### Band gap and volume per atom for a set of crystals of space group P-3m1 that contain chlorine

We ran PBEsol calculations in the unnamed plane-wave code for 8 crystals of space group P-3m1 that contain chlorine and report their band gap and volume per atom in the following table.

```
crystal      band gap (eV)  volume per atom (Å³)
Cu2AuCl3              0.00                 16.98
Li2AuCl3              1.38                 17.86
Ag2AuCl3              0.00                 20.21
In2AuCl3              0.97                 26.26
Cs3Sr2PbCl9           4.33                 35.46
Cs3SrPb2Cl9           3.20                 35.52
K3I2Cl                3.78                 38.42
Cs5RbCl6              4.90                 39.97
```

The volume per atom and the band gap broadly follow each other in this table: where one is larger, the other is mostly larger. Against the tendency, the band gap of Ag2AuCl3 is smaller than that of Li2AuCl3 (0.00 eV against 1.38 eV), even though Ag2AuCl3 has the larger volume per atom (20.21 Å³ against 17.86 Å³).